The table below lists work function, density of states near the Fermi level and mean nearest-neighbour distance for 8 films with (110) faces, all calculated with PBEsol in VASP 6.6.1.

| crystal | crystal structure | film | work function (eV) | DOS within 0.2 eV of the Fermi level (states/eV per atom) | mean nearest-neighbour distance (Å) |
|---|---|---|---|---|---|
| Ca(110) | fcc | 17.4 Å | 2.9 | 1.35 | 3.81 |
| Mg2AgAu(110) | – | 9 Å, Ag at the surface | 4.0 | 0.38 | 2.80 |
| YNbPd(110) | I4mm | 6.8 Å | 3.4 | 0.92 | 2.70 |
| RuW2(110) | – | 13 Å, Ru at the surface | 4.7 | 1.12 | 2.61 |
| FeNi2Pt(110) | Pmmm | 8.4 Å | 5.2 | 1.10 | 2.48 |
| ZrCo2Sn(110) | Heusler | 4.4 Å | 3.8 | 0.93 | 2.44 |
| Al2CoNi(110) | – | 8 Å, Al at the surface | 4.9 | 0.63 | 2.42 |
| Fe(110) | bcc | 3.9 Å | 5.0 | 1.16 | 2.39 |

Of all the crystals listed, Ca(110) has the highest density of states near the Fermi level (1.35 states/eV per atom) and Mg2AgAu(110) the lowest (0.38 states/eV per atom). There is no obvious pattern connecting work function with density of states near the Fermi level in the table.